# Computed minimum direct gaps for crystals that contain phosphorus

For 9 crystals that contain phosphorus, the minimum direct gaps given below were obtained from r2SCAN calculations carried out in GPAW. The crystal structures used here had previously been relaxed with LDA. Of the quantities in the table, the mean atomic mass alone is fixed by the formula and is not a calculated result.

| crystal | structure | mean atomic mass (u) | minimum direct gap (eV) |
|---|---|---|---|
| InP | wurtzite | 72.9 | 1.4 |
| GaIn3P4 | P-43m | 67.3 | 1.4 |
| Al3Ga5As5P3 | P3m1 | 56.1 | 1.5 |
| GaP | wurtzite | 50.3 | 1.9 |
| GaP | zinc blende | 50.3 | 2.7 |
| Al3As2P | P3m1 | 43.6 | 2.6 |
| Al4AsP3 | Amm2 | 34.5 | 1.8 |
| Al4GaP5 | Imm2 | 33.3 | 1.9 |
| GaPO4 | P3_121 | 27.4 | 5.7 |

A larger minimum direct gap is, for most entries, accompanied by a lower mean atomic mass. Compared with Al4AsP3, GaP (zinc blende) combines a larger minimum direct gap (2.7 eV versus 1.8 eV) with a higher mean atomic mass (50.3 u versus 34.5 u), contrary to the tendency stated above.